### The lattice parameter b and mean nearest-neighbour distance of crystals of space group Pm that contain selenium

This table brings together 16 crystals of space group Pm that contain selenium and reports their lattice parameter b and mean nearest-neighbour distance, which we compute with PBE+D3(BJ) in GPAW 26.7.0.

<table>
<tr><th>crystal</th><th>b (Å)</th><th>mean nearest-neighbour distance (Å)</th></tr>
<tr><td>BiSb6AsSe12</td><td>4.0013</td><td>2.7869</td></tr>
<tr><td>Re3WSe5S3</td><td>3.1487</td><td>2.4493</td></tr>
<tr><td>NbMo3Se4S4</td><td>3.2530</td><td>2.4488</td></tr>
<tr><td>GeSnSe2S2</td><td>3.6301</td><td>2.5264</td></tr>
<tr><td>HfSn3SeS7</td><td>3.6567</td><td>2.5699</td></tr>
<tr><td>W3MoTe4Se4</td><td>3.3865</td><td>2.5921</td></tr>
<tr><td>ZrHf3Te3Se5</td><td>3.7893</td><td>2.7168</td></tr>
<tr><td>TaSn3Te3Se5</td><td>3.7424</td><td>2.7041</td></tr>
<tr><td>BiSb3Te4Se2</td><td>4.2075</td><td>2.9813</td></tr>
<tr><td>TaSnSe2S2</td><td>3.5853</td><td>2.5316</td></tr>
<tr><td>W4Te5Se3</td><td>3.3992</td><td>2.6503</td></tr>
<tr><td>Mo4Se3S5</td><td>3.1954</td><td>2.4281</td></tr>
<tr><td>Zr2Hf2Te3Se5</td><td>3.7657</td><td>2.7165</td></tr>
<tr><td>TiWMo2Se8</td><td>3.3163</td><td>2.5369</td></tr>
<tr><td>Re3MoSe3S5</td><td>3.1160</td><td>2.4169</td></tr>
<tr><td>ZrPtSe2S2</td><td>3.6646</td><td>2.4870</td></tr>
</table>

Re3MoSe3S5 has the smallest lattice parameter b of the set and BiSb3Te4Se2 the largest, with 3.1160 Å and 4.2075 Å. Crystals with a larger lattice parameter b tend to have a larger mean nearest-neighbour distance as well.

ZrPtSe2S2 and W3MoTe4Se4 run against this trend: ZrPtSe2S2 has the larger lattice parameter b (3.6646 Å against 3.3865 Å), yet its mean nearest-neighbour distance is smaller, 2.4870 Å against 2.5921 Å. The 5 crystals that contain molybdenum have a mean lattice parameter b of 3.2534 Å, the others one of 3.6901 Å.